### Crystals that contain gallium and their mean nearest-neighbour distance, density, estimated Vickers hardness and formation energy

Below are 6 crystals that contain gallium. For each, the mean nearest-neighbour distance, density, estimated Vickers hardness and formation energy are given. The values come from PET-OMAD-S+D3(BJ) calculations in UPET 0.3.1.

```
crystal        structure  mean nearest-neighbour distance (Å)  density (g/cm³)  estimated Vickers hardness (GPa)  formation energy (eV/atom)
AlGaInSb3             Cm                               2.6468              5.4                               3.6                      -0.023
AlGa7In4As6P6         P1                               2.4089              5.0                               5.1                      -0.231
AlGaInAs3             Cm                               2.4558              5.1                               4.6                      -0.243
AlGaInP3              Cm                               2.3658              4.0                               5.6                      -0.328
AlGaInN3              Cm                               1.9325              5.8                              12.2                      -0.739
Al3GaB2N6             Cm                               1.7006              4.0                              21.3                      -1.149
```

The estimated Vickers hardness ranges from 3.6 GPa for AlGaInSb3 to 21.3 GPa for Al3GaB2N6. The estimated Vickers hardness and the mean nearest-neighbour distance give opposite sequences of crystals, without exception.